## Band gaps across crystals of space group P3m1

Below you'll find 12 crystals of space group P3m1 with their band gaps. These are calculated values. The method was LDA, run in FLEUR. I took structures that had already been relaxed with PBEsol. The mean atomic mass is not a result of the calculations. It follows from the formula.

```
crystal     band gap (eV)  mean atomic mass (u)
CdSiBi2              0.00                 139.6
ZnCdHgSe3            0.00                 102.5
Mg3HgTe3S            0.50                  86.0
AlBiAsP              0.00                  85.5
CaCd2SbP             0.00                  83.5
Zn3CdSe4             0.68                  78.1
Li3Ag3SbAs           0.00                  67.6
Ca4SbAsSe            1.11                  62.3
GaAlP2               1.37                  39.7
YAl2N3               2.16                  30.8
Ca2PH                1.44                  28.0
TiSiC2               1.01                  25.0
```

Band gap and mean atomic mass mostly move in opposite directions. Where the band gap is larger, the mean atomic mass is usually lower. Compare Mg3HgTe3S with Li3Ag3SbAs. Mg3HgTe3S has the larger band gap of the two, 0.50 eV against 0.00 eV. Its mean atomic mass is still higher, 86.0 u against 67.6 u. The mean band gap is 0.17 eV for the 4 crystals that contain cadmium. It is 0.95 eV for all others.